## Values of shear modulus and bulk modulus calculated for crystals that contain indium

Below are the shear modulus and bulk modulus of 15 crystals that contain indium, obtained from SevenNet-l3i5+D3(BJ) calculations in SevenNet. Unlike the other columns, the mean atomic mass comes from the formula, not from the calculations.

```
crystal     structure  shear modulus (GPa)  bulk modulus (GPa)  mean atomic mass (u)
Al3InSbAs3         Cm                   25               61.69                 67.79
GaInS2          P-6m2                   13               35.43                 62.17
InBN2           P-4m2                   99              205.13                 38.41
YSc5In2N8         R3m                  109              191.87                 40.96
Mg2In2O5         C2/m                   60              120.52                 39.80
YGa2InO6        P-3m1                   69              166.45                 43.92
AlInCu2O4        Imm2                   52              157.65                 41.61
Y6ScInN8         C2/m                  102              168.59                 50.33
GaIn3Se3S          Cm                   12               30.12                 85.39
In2AsP          P-4m2                   28               60.46                 83.88
In6Te5S            Cm                   11               24.78                113.25
AlGa2InO6          Cm                   44               65.44                 37.72
In4Se3S          P3m1                   12               30.43                 91.03
Sc5InN6          P2/m                  127              202.70                 35.30
NbInGe2O8       I-4m2                   69              191.15                 40.08
```

At the top of the bulk modulus scale stands InBN2 with 205.13 GPa, at the bottom In6Te5S with 24.78 GPa. Ordered by bulk modulus, the crystals fall roughly into the same order of shear modulus. One departure from this trend concerns InBN2 and YSc5In2N8. Although the bulk modulus of InBN2 is higher (205.13 GPa versus 191.87 GPa), its shear modulus is lower (99 GPa versus 109 GPa). Of the crystals listed, 4 contain sulfur. Their bulk modulus averages 30.19 GPa, that of the others 144.70 GPa.